# Volume per atom and density for a set of crystals that contain niobium

The following 8 crystals that contain niobium are listed with their volume per atom and density, as calculated with PBEsol in the program ABINIT. The mean atomic mass in the table is not a result of the calculations but follows directly from the chemical formula.

```json
[
  {"crystal": "NbPd2", "structure": "Immm", "volume per atom (Å³)": 15.26, "mean atomic mass (u)": 102, "density (g/cm³)": 11.1},
  {"crystal": "Nb2AsC", "structure": "P6_3/mmc", "volume per atom (Å³)": 14.05, "mean atomic mass (u)": 68, "density (g/cm³)": 8.1},
  {"crystal": "TiNb", "structure": "Cmmm", "volume per atom (Å³)": 16.91, "mean atomic mass (u)": 70, "density (g/cm³)": 6.9},
  {"crystal": "NbRh", "structure": "Pmma", "volume per atom (Å³)": 15.41, "mean atomic mass (u)": 98, "density (g/cm³)": 10.6},
  {"crystal": "NbAs", "structure": "I4_1md", "volume per atom (Å³)": 17.16, "mean atomic mass (u)": 84, "density (g/cm³)": 8.1},
  {"crystal": "NbRu", "structure": "Cmmm", "volume per atom (Å³)": 15.43, "mean atomic mass (u)": 97, "density (g/cm³)": 10.4},
  {"crystal": "NbRu3", "structure": "P-6m2", "volume per atom (Å³)": 14.37, "mean atomic mass (u)": 99, "density (g/cm³)": 11.4},
  {"crystal": "NbRh", "structure": "P4/mmm", "volume per atom (Å³)": 15.31, "mean atomic mass (u)": 98, "density (g/cm³)": 10.6}
]
```

Crystals with a higher density tend to have a higher mean atomic mass as well. One counterexample is Nb2AsC, whose density of 8.1 g/cm³ is higher than that of TiNb (6.9 g/cm³), although its mean atomic mass, 68 u, is lower than the 70 u of TiNb. Density equals the mean atomic mass divided by the volume per atom. For TiNb the volume per atom is 16.91 Å³, against 14.05 Å³ for Nb2AsC, and this explains why TiNb is the less dense crystal despite its heavier atoms. Among these crystals, the density is highest for NbRu3 and lowest for TiNb, at 11.4 g/cm³ and 6.9 g/cm³ respectively.